## Comparison of maximum shift of a host atom and defect formation energy across point defects in crystals that contain silicon

Below are the maximum shift of a host atom and defect formation energy of 17 point defects in crystals that contain silicon. Every value was computed with PBEsol using the unnamed plane-wave code.

```
crystal         crystal structure                                                                      defect  max. shift of a host atom (Å)  defect formation energy (eV)
Y2Sc2Si3                    P-6m2                                           Si interstitial, cell of 29 atoms                            1.5                          -1.2
SiO2                       P3_121                                            O interstitial, cell of 28 atoms                            0.9                           2.0
SiGeSn2                      P3m1                                  Sn vacancy (site 3 of 4), cell of 31 atoms                            0.7                           2.5
SiGe2SnO8                      P1                                   O vacancy (site 2 of 8), cell of 35 atoms                            0.7                           3.0
Ba4Mg2In2Si3Ge               Fmm2                                           Mg interstitial, cell of 25 atoms                            0.6                           0.1
Sc2Ga2SiO8                   C2/m                                           Li interstitial, cell of 40 atoms                            0.5                          -0.3
TaSi2C3                      P3m1                                  Si vacancy (site 2 of 4), cell of 47 atoms                            0.5                           6.4
Si3C                         Imm2                                  Si vacancy (site 2 of 3), cell of 39 atoms                            0.4                           1.0
AlSi2O6                      C222                                         Al-on-Si antisite, cell of 36 atoms                            0.3                           2.9
Ni4SiGe                    Pmn2_1                           Si-on-Ni antisite (site 4 of 4), cell of 24 atoms                            0.3                           1.5
TiPd5Si                    P4/mmm                                           Pd interstitial, cell of 29 atoms                            0.2                           1.3
Co2PdPtSi4                     Pm           Pt-on-Co antisite (next to 2 Co, 2 Pd and 6 Si), cell of 32 atoms                            0.1                          -0.1
WSiGe                          Cm                         W vacancy (next to 8 Ge and 2 Si), cell of 35 atoms                            0.1                           1.8
CaSi2                        R-3m  C interstitial, −1.2% biaxial strain in the (0001) plane, cell of 49 atoms                            0.1                           2.4
CoNiSi4                      R-3m                           Ni-on-Si antisite (4-fold site), cell of 24 atoms                            0.1                           1.0
SiGeSn                       P3m1                 Ge-on-Si antisite (next to 3 Ge and 1 Sn), cell of 24 atoms                            0.0                          -0.2
WMoSi3Ge                     Amm2                                         Mo-on-Ge antisite, cell of 36 atoms                            0.0                           3.0
```

The Si vacancy in TaSi2C3 has the highest defect formation energy in the table, at 6.4 eV, while the Si interstitial in Y2Sc2Si3 has the lowest defect formation energy, at -1.2 eV. The table shows no clear relationship between the maximum shift of a host atom and the defect formation energy.

The defects are neutral, and their energies are for atoms exchanged with the pure elements.